For 14 crystals that contain silicon, the formation energy and mean nearest-neighbour distance were calculated with SevenNet-0+D3(BJ) in SevenNet. The results are given below.

```
crystal      structure  formation energy (eV/atom)  mean nearest-neighbour distance (Å)
K2SiO3            Cmcm                      -2.385                                2.045
SiC             P6_3mc                      -0.327                                1.881
Zr2SiGeO8         Imm2                      -2.695                                1.870
SnSiO4            Cmmm                      -2.164                                1.849
Y2SiGeO7            Cm                      -3.007                                1.790
ZnSiN2             R3m                      -0.640                                1.787
Sc2SiGeO7         C2/m                      -2.953                                1.761
Li4SiGe3O10         P1                      -2.130                                1.751
Ga2SiGeO7           Cm                      -2.099                                1.735
SnSiO4            F222                      -2.081                                1.731
ZrSiO4            Imm2                      -2.941                                1.715
HfSiO4        I4_1/amd                      -3.303                                1.713
HfTiSi2O8        I-4m2                      -3.066                                1.702
SiCO4            P-6m2                      -1.722                                1.428
```

Knowing the formation energy of a crystal here says little about its mean nearest-neighbour distance. Of the crystals in the table, K2SiO3 has the largest mean nearest-neighbour distance, at 2.045 Å, and SiCO4 has the smallest mean nearest-neighbour distance, at 1.428 Å.